Table of effective electron mass, volume per atom, shear modulus and bulk modulus for crystals that contain tin

Below are the effective electron mass, volume per atom, shear modulus and bulk modulus of 6 crystals that contain tin. The calculations used r2SCAN as implemented in VASP.

| crystal | structure | electron mass (mₑ) | volume per atom (Å³) | shear modulus (GPa) | bulk modulus (GPa) |
|---|---|---|---|---|---|
| Si2SnC3 | P6_3mc | 0.62 | 12.165 | 143.76 | 187.5 |
| SiSnC2 | P6_3mc | 0.31 | 13.172 | 122.82 | 174.1 |
| HfNiSn | half-Heusler | 0.53 | 18.629 | 86.52 | 139.1 |
| Si5GeSn2 | P-42m | 0.14 | 23.765 | 51.84 | 75.3 |
| Cd2Sn2AsP3 | C2 | 0.05 | 26.193 | 30.25 | 63.0 |
| Sn4S7O | R3m | 0.45 | 22.428 | 32.72 | 50.9 |

The effective electron mass and the volume per atom tend to move in opposite directions: a larger effective electron mass usually comes with a smaller volume per atom. HfNiSn and SiSnC2 go against this tendency. HfNiSn has the larger effective electron mass (0.53 mₑ against 0.31 mₑ), yet its volume per atom is larger: 18.629 Å³ against 13.172 Å³. The effective electron mass ranges from 0.05 mₑ for Cd2Sn2AsP3 to 0.62 mₑ for Si2SnC3.